# Crystals that contain selenium and their volume per atom and effective hole mass

The table contains 15 crystals that contain selenium. For each crystal it shows the volume per atom and effective hole mass, calculated with r2SCAN in the unnamed plane-wave code. Some of these crystals exist only on paper. Calculations like these do not show which of them can be made.

| crystal | volume per atom (Å³) | hole mass (mₑ) |
|---|---|---|
| BaSe3 (P4/mbm) | 27.33 | 0.698 |
| LiAl3As2Se2 (P-4m2) | 22.97 | 0.470 |
| KNaH2SeS (Pm) | 22.48 | 0.969 |
| Mg3Cd3SeS5 (P3m1) | 24.59 | 0.508 |
| LaNbSe4 (I4_1/a) | 28.76 | 0.945 |
| Zn5Cd2Se7 (R3m) | 24.40 | 0.399 |
| MgGa2Te2Se2 (C2) | 29.11 | 0.359 |
| MgZn2Se3 (Pmm2) | 23.89 | 0.368 |
| ZrPbSeO2 (P4/mmm) | 18.97 | 0.184 |
| BaYSe2F (P4/mmm) | 27.20 | 0.474 |
| MgPb2Te2Se (I4/mmm) | 31.25 | 0.155 |
| GeSe2 (P6_222) | 34.70 | 0.231 |
| Ge4Se7S (C2) | 27.72 | 0.535 |
| Tl2SeS (Ima2) | 28.12 | 0.517 |
| Mg3Zn3SeS5 (P3m1) | 21.65 | 0.475 |

Among these crystals, the effective hole mass ranges from 0.155 mₑ for MgPb2Te2Se to 0.969 mₑ for KNaH2SeS. The volume per atom does not follow the effective hole mass in any clear way for these crystals.